**Computed elastic constant C12 and Poisson's ratio of crystals of space group P6_3/mmc**

The data cover 6 crystals of space group P6_3/mmc. For each one the table gives the elastic constant C12 and Poisson's ratio. We calculated them with GFN1-xTB, using tblite 0.8.0.

```
crystal	C12 (GPa)	Poisson's ratio
Sn	46.77	0.35
Ti4MoN3	151.14	0.34
BP	159.78	0.28
WS2	40.03	0.26
BN	240.04	0.24
WSe2	24.11	0.21
```

In this table, the Poisson's ratio says little about the elastic constant C12. Among these crystals, the Poisson's ratio of Sn is highest, at 0.35. The Poisson's ratio of WSe2 is lowest, at 0.21.